# Results for films that contain arsenic: band gap, mean nearest-neighbour distance, surface energy and electron affinity

In this experiment the band gap, mean nearest-neighbour distance, surface energy and electron affinity of 16 films that contain arsenic were computed with r2SCAN, and VASP was used for all runs. The table collects the results.

```
crystal           crystal structure    film  band gap (eV)  mean nearest-neighbour distance (Å)  surface energy (J/m²)  electron affinity (eV)
CaBe2As2(11-20)               P-3m1   7.7 Å           1.71                               2.3683                  0.705                     2.6
YAsO4(001)                   I4_1/a   8.4 Å           4.54                               1.8030                  0.917                     3.2
MgBe2As2(11-20)               P-3m1  15.1 Å           1.05                               2.3497                  0.768                     3.6
Al3Ga2As5(11-20)                R3m   4.0 Å           2.13                               2.3865                  0.642                     3.6
GaIn3Sb2As2(010)                 Cm   4.4 Å           1.52                               2.5657                  0.416                     3.7
In3AsPN(11-20)                 P3m1   4.0 Å           1.85                               2.3027                  0.402                     3.7
Ga3AlAs4(11-20)                P3m1  10.0 Å           1.62                               2.4308                  0.670                     3.8
GaIn2AsP2(010)                 Imm2  12.3 Å           1.27                               2.4425                  0.748                     3.9
Ga6As5P(010)                     Cm  11.9 Å           1.22                               2.4040                  0.728                     4.0
B5SbAs4(11-20)                  R3m   3.4 Å           1.41                               1.9938                  1.006                     4.1
Al3Sb2As(010)                  Imm2  12.7 Å           0.96                               2.5316                  0.653                     4.2
In3Sb2As(010)                  Imm2  13.5 Å           0.58                               2.7111                  0.442                     4.2
In3As2N(100)                  I-4m2   4.1 Å           0.50                               2.3445                  0.488                     4.3
InAs(110)               zinc blende   6.4 Å           0.73                               2.6335                  0.611                     4.4
ZnSnAs2(110)                  I-42d   8.3 Å           0.69                               2.4849                  0.665                     4.4
AlTlAsP(11-20)                 P3m1   6.2 Å           0.70                               2.4403                  0.519                     4.7
```

The band gap and the electron affinity move mostly in opposite directions: a larger band gap usually goes with a smaller electron affinity. The tendency does not hold for Ga3AlAs4(11-20) compared with MgBe2As2(11-20). With 1.62 eV its band gap is larger than the 1.05 eV of MgBe2As2(11-20), while its electron affinity of 3.8 eV is larger than 3.6 eV. A further exception is InAs(110): its band gap of 0.73 eV is larger than that of In3Sb2As(010) (0.58 eV), yet its electron affinity of 4.4 eV is larger than that of In3Sb2As(010), which is 4.2 eV. In the band gap column, the top value is found for YAsO4(001) and the bottom value for In3As2N(100), 4.54 eV and 0.50 eV respectively.